Volume per atom and effective electron mass across crystals that contain gallium

This brief covers 11 crystals that contain gallium. For each, it gives volume per atom and effective electron mass. The values come from PBEsol calculations run in the unnamed plane-wave code.

| crystal | structure | volume per atom (Å³) | electron mass (mₑ) |
|---|---|---|---|
| Al4Ga2Sb3AsP2 | Pm | 24.83 | 0.107 |
| GaIn5P6 | P31m | 24.41 | 0.065 |
| GaCd2AgSe2S2 | Fmm2 | 24.41 | 0.083 |
| Al2Ga2SbAs2P | P2 | 23.54 | 0.087 |
| AlGaInAs2P | Cc | 23.48 | 0.066 |
| AlGa4As3P2 | I-4m2 | 21.64 | 0.077 |
| Al2GaInS5O | P1 | 18.75 | 0.203 |
| Ba2Sc3GaO8 | P3 | 17.49 | 0.489 |
| TaGaO4 | P2/c | 10.61 | 0.904 |
| AlGaCu2O4 | P2/c | 10.40 | 0.565 |
| Sc2AlGaSiO8 | Cm | 10.38 | 0.906 |

The volume per atom and the effective electron mass tend to move in opposite directions. Crystals with a larger volume per atom mostly have a smaller effective electron mass. Al4Ga2Sb3AsP2 and AlGaInAs2P form an exception. Al4Ga2Sb3AsP2 has a larger volume per atom (24.83 Å³ against 23.48 Å³). Its effective electron mass is larger all the same (0.107 mₑ against 0.066 mₑ).